Mean nearest-neighbour distance and band gap of crystals of space group P3m1 from calculation

The table below lists 6 crystals of space group P3m1 together with their mean nearest-neighbour distance and band gap, all of which were calculated with PBE+D3(BJ)-ATM+SOC in the unnamed plane-wave code.

```
crystal,mean nearest-neighbour distance (Å),band gap (eV)
Al2GaP3,2.3609,1.53
ZrHfTaN3,2.2285,0.00
Al2GaAs3,2.4553,1.04
ZrHfMoN3,2.1943,0.00
ZrHfNbN3,2.2331,0.00
Al2GaSb3,2.6610,0.35
```

The mean nearest-neighbour distance ranges from 2.1943 Å for ZrHfMoN3 up to 2.6610 Å for Al2GaSb3, so these two crystals mark the smallest and the largest mean nearest-neighbour distance in the table. The table suggests that the band gap follows the mean nearest-neighbour distance in the same direction, so that a larger mean nearest-neighbour distance generally goes along with a larger band gap. Al2GaSb3 and Al2GaP3 run against this tendency. Al2GaSb3 has the larger mean nearest-neighbour distance (2.6610 Å against 2.3609 Å), while its band gap of 0.35 eV is smaller than the 1.53 eV of Al2GaP3. A clear group trend appears in Al2GaP3 2.3609 Å, Al2GaAs3 2.4553 Å, Al2GaSb3 2.6610 Å: as one element is exchanged for its heavier neighbour in the same group, the mean nearest-neighbour distance grows at every step.